The following table gives the mean nearest-neighbour distances for 14 crystals that contain germanium. These values come from PBEsol calculations carried out in GPAW. The mean atomic mass follows from the formula alone and does not depend on the calculations.

```
crystal        structure  mean atomic mass (u)  mean nearest-neighbour distance (Å)
LiFe6Si2Ge2          R3m                    49                                2.401
YAlGe               Cmcm                    63                                2.771
ZrGeC2              P3m1                    47                                2.034
Si5Ge3C4            P3m1                    34                                1.989
Ge3Pb               P3m1                   106                                2.552
TiSi2Ge4SnO16       Pmm2                    32                                1.849
Nb2Si4Ge3C3         P3m1                    46                                2.117
ZnCdGe2As4           I-4                    78                                2.467
Al2Ga5Ge            P3m1                    59                                2.559
Ta2WGe3             Cmcm                   127                                2.553
GeTe            P6_3/mmc                   100                                2.886
SiGe10Sn4C            Pm                    78                                2.407
GePbAs2              R3m                   107                                2.600
MnAgPtGe           F-43m                   108                                2.710
```

Of the crystals in the table, GeTe has the largest mean nearest-neighbour distance (2.886 Å) and TiSi2Ge4SnO16 the smallest mean nearest-neighbour distance (1.849 Å). The mean nearest-neighbour distance mostly increases together with the mean atomic mass. Compared with YAlGe, Ge3Pb has a higher mean atomic mass (106 u against 63 u) but a smaller mean nearest-neighbour distance (2.552 Å against 2.771 Å), contrary to the trend.